Crystals that contain lithium: densities of states near the Fermi level

For 10 crystals that contain lithium, the densities of states near the Fermi level were calculated with PBEsol using Quantum ESPRESSO. The results are collected in the following table. Prior to these calculations, all structures had been relaxed using PBE. The mean atomic mass listed in the table is not a calculated result. It follows directly from the chemical formula.

```
crystal	DOS within 0.2 eV of the Fermi level (states/eV per atom)	mean atomic mass (u)
LiPb (Fd-3m)	0.42	107.1
LiNi3C (Pm-3m)	0.87	39.0
LiCu (R-3m)	0.34	35.2
LiAgF3 (R3c)	0.50	34.4
LiCuSi (P-62m)	0.33	32.9
Li2VS2 (P-4m2)	0.44	25.8
Li5InP (P4/mmm)	0.44	25.8
LiNiO2 (I4_1/amd)	0.32	24.4
LiTiO2 (I4_1/amd)	0.31	21.7
Li6CS (P-6m2)	0.11	10.7
```

LiNi3C shows the highest density of states near the Fermi level, 0.87 states/eV per atom, whereas Li6CS shows the lowest, 0.11 states/eV per atom. Crystals with a higher mean atomic mass tend to have a higher density of states near the Fermi level as well. LiPb and LiAgF3 run against this tendency. LiPb has the higher mean atomic mass of the two (107.1 u against 34.4 u), yet its density of states near the Fermi level is lower (0.42 states/eV per atom against 0.50 states/eV per atom).